We calculated the band gap, Grüneisen parameter and heat capacity at 300 K of 9 crystals of space group P-43m with PBEsol in VASP 6.6.1, and the results are listed below.

| crystal | band gap (eV) | Grüneisen parameter at 300 K | isobaric heat capacity at 300 K (J/(K·mol of atoms)) |
|---|---|---|---|
| Mg4NiAg3Sb4 | 0.000 | 1.77 | 24.5 |
| Hg4Te3Se | 0.000 | 0.52 | 24.5 |
| Cu4Br3Cl | 0.471 | 0.88 | 24.2 |
| Zr3TiNi4Sn4 | 0.474 | 1.57 | 23.6 |
| Nb4Fe4SbAs3 | 0.476 | 1.62 | 22.8 |
| Ga3BAs4 | 0.564 | 0.82 | 22.3 |
| Zn4TeSe3 | 0.995 | 0.84 | 23.9 |
| NbCu3S4 | 1.654 | 0.85 | 22.6 |
| Al3BN4 | 3.236 | 0.92 | 14.3 |

On the whole, crystals with a larger band gap have a lower heat capacity at 300 K, though not every pair follows this. Not every crystal fits, though. Zn4TeSe3 has a larger band gap than Nb4Fe4SbAs3 (0.995 eV against 0.476 eV), yet a higher heat capacity at 300 K (23.9 J/(K·mol of atoms) against 22.8 J/(K·mol of atoms)). As a rule, the band gaps we get from PBEsol are smaller than the measured ones.